Tabulated are calculated band gaps (HSE06@PBE, GPAW) for 9 crystals that contain caesium. The underlying crystal structures were obtained by relaxation with PBEsol. Mean atomic masses are taken from the formulas rather than computed.

| crystal | structure | mean atomic mass (u) | band gap (eV) |
|---|---|---|---|
| CsKCd2Cl6 | Fm-3m | 61 | 3.1 |
| Cs2Sn2I3Br3 | Cmmm | 112 | 0.5 |
| Cs3AuTe | P6_3/mmc | 145 | 2.7 |
| Cs2NaInCl6 | Fm-3m | 62 | 4.6 |
| Cs5RbAu2Ge8 | Pm | 108 | 1.3 |
| Cs2Ge2BrCl5 | Cmmm | 67 | 1.1 |
| Cs2SiAs2 | Ibam | 89 | 1.8 |
| Cs2PtCl6 | Fm-3m | 75 | 3.4 |
| CsNaGeF6 | F-43m | 38 | 8.2 |

The band gap is largest for CsNaGeF6, at 8.2 eV, and smallest for Cs2Sn2I3Br3, at 0.5 eV. Where the mean atomic mass is higher, the band gap is usually smaller. Counter to this, the band gap of Cs3AuTe (2.7 eV) is larger than that of Cs2Ge2BrCl5 (1.1 eV), although Cs3AuTe has the higher mean atomic mass (145 u against 67 u).